Listed here are 20 crystals of space group P4/nmm, each with its elastic constant C13, bulk modulus and transverse speed of sound as calculated in the unnamed plane-wave code at the r2SCAN level.

| crystal | C13 (GPa) | bulk modulus (GPa) | transverse speed of sound (km/s) |
|---|---|---|---|
| TaSN | 143.44 | 221.71 | 2.8 |
| LaClO | 55.04 | 76.27 | 2.6 |
| TaPO5 | 80.06 | 146.08 | 3.6 |
| ZrAg | 94.95 | 115.16 | 2.5 |
| NaMgBi | 13.59 | 26.37 | 1.8 |
| CsMgBi | 9.69 | 17.15 | 1.4 |
| ThAsTe | 58.35 | 78.39 | 2.1 |
| MoSiGe | 86.68 | 193.46 | 4.7 |
| WO3 | 88.38 | 164.66 | 3.8 |
| TaNbN | 191.53 | 269.56 | 3.1 |
| MoO3 | 58.17 | 106.13 | 4.2 |
| RbMgBi | 11.32 | 20.14 | 1.6 |
| ZrTiAg | 84.73 | 113.71 | 2.4 |
| KMgBi | 12.27 | 22.26 | 1.8 |
| ThSb2 | 48.93 | 77.38 | 2.0 |
| ZrGeTe | 19.64 | 41.31 | 2.3 |
| YTiGa | 46.22 | 77.97 | 2.9 |
| LaZnSbO | 40.60 | 65.98 | 1.5 |
| LaRuC | 37.57 | 64.53 | 2.1 |
| HfSiS | 81.66 | 140.60 | 3.5 |

MoSiGe shows the highest transverse speed of sound in this set, 4.7 km/s, and CsMgBi the lowest, 1.4 km/s. As a rule of thumb for this table, a higher bulk modulus goes along with a higher transverse speed of sound, though not in every case. TaSN and MoO3 break the pattern: TaSN has the higher bulk modulus of the two (221.71 GPa versus 106.13 GPa), and still its transverse speed of sound (2.8 km/s) is lower than that of MoO3 (4.2 km/s). Taken as a group, the 4 crystals that contain magnesium have a mean transverse speed of sound of 1.6 km/s, the others one of 2.9 km/s.